**Calculated defect formation energy and density of states near the Fermi level of tungsten vacancies**

16 tungsten vacancies are listed below with their defect formation energy and density of states near the Fermi level. All values were calculated with PBE in VASP 6.6.1.

| crystal | crystal structure | defect | defect formation energy (eV) | DOS within 0.4 eV of the Fermi level (states/eV per atom) |
|---|---|---|---|---|
| TaW2N3 | P-62c | W vacancy (site 1 of 2), cell of 35 atoms | -2.614 | 0.337 |
| TaWN2 | Imm2 | W vacancy, cell of 31 atoms | -2.118 | 0.231 |
| WMoN2 | P6_3/mmc | W vacancy, cell of 31 atoms | 0.163 | 0.356 |
| TiAl6W | P4/mmm | W vacancy, cell of 31 atoms | 0.465 | 0.293 |
| WN | wurtzite | W vacancy, cell of 35 atoms | 1.641 | 0.596 |
| Rh3W | P6_3/mmc | W vacancy, +1% biaxial strain in the (0001) plane, cell of 23 atoms | 1.645 | 0.896 |
| TiWSi2 | Imm2 | W vacancy, cell of 31 atoms | 1.727 | 0.519 |
| WSiGe | I4mm | W vacancy, cell of 26 atoms | 2.089 | 0.210 |
| AlWCN | P3m1 | W vacancy, cell of 35 atoms | 2.248 | 0.332 |
| TiWC2 | R-3m | W vacancy, cell of 27 atoms | 3.112 | 0.308 |
| TiW2 | Cmmm | W vacancy (site 3 of 3), cell of 35 atoms | 3.211 | 0.979 |
| TaW3Si7Ge | Cm | W vacancy (site 2 of 3), cell of 35 atoms | 3.225 | 0.232 |
| NbW2 | I4/mmm | W vacancy, cell of 26 atoms | 3.821 | 0.586 |
| TiW7 | P2/m | W vacancy (site 3 of 4), cell of 31 atoms | 3.924 | 0.656 |
| Hf2TiWC4 | C2/m | W vacancy, cell of 31 atoms | 5.601 | 0.259 |
| IrWO6 | P4/mmm | W vacancy, cell of 31 atoms | 14.305 | 0.504 |

The highest defect formation energy belongs to the W vacancy in IrWO6, at 14.305 eV. The lowest defect formation energy belongs to the W vacancy in TaW2N3, at -2.614 eV. Sorting by the density of states near the Fermi level gives no recognizable order in the defect formation energy. Averaged over the 5 crystals that contain nitrogen, the defect formation energy is -0.136 eV. Averaged over the others, it is 3.920 eV. All defects are taken as neutral, with energies for atoms exchanged with the pure elements.